## Crystals that contain aluminium: Poisson's ratio, Young's modulus and mean nearest-neighbour distance

Below are calculated Poisson's ratio, Young's modulus and mean nearest-neighbour distance for 10 crystals that contain aluminium. The values come from BEEF-vdW calculations run in VASP 6.6.1.

| crystal | Poisson's ratio | Young's modulus (GPa) | mean nearest-neighbour distance (Å) |
|---|---|---|---|
| AlCuTe2 (I-42d) | 0.2887 | 59.4 | 2.64 |
| Sr2NbAlO6 (Fm-3m) | 0.2374 | 256.9 | 2.11 |
| Zr2AlB6 (R-3m) | 0.1715 | 434.7 | 2.01 |
| AlFe (CsCl type) | 0.2637 | 247.4 | 2.49 |
| AlAgTe2 (I-42d) | 0.3280 | 40.3 | 2.71 |
| TiAl (P4/mmm) | 0.2467 | 175.3 | 2.82 |
| TiNbAl2 (P4/mmm) | 0.2817 | 171.1 | 2.83 |
| Y3Al4Ni (Im-3m) | 0.3394 | 65.3 | 3.02 |
| Al2CuAgTe4 (I-4) | 0.3101 | 48.9 | 2.68 |
| NbAlPb2O6 (Fm-3m) | 0.2780 | 222.1 | 2.13 |

Y3Al4Ni has the largest mean nearest-neighbour distance in the table (3.02 Å), and Zr2AlB6 has the smallest mean nearest-neighbour distance (2.01 Å). Where the mean nearest-neighbour distance is larger, the Poisson's ratio is usually higher too. The trend does not hold for TiAl compared with AlCuTe2. With a mean nearest-neighbour distance of 2.82 Å against 2.64 Å, TiAl still has the lower Poisson's ratio, 0.2467 against 0.2887.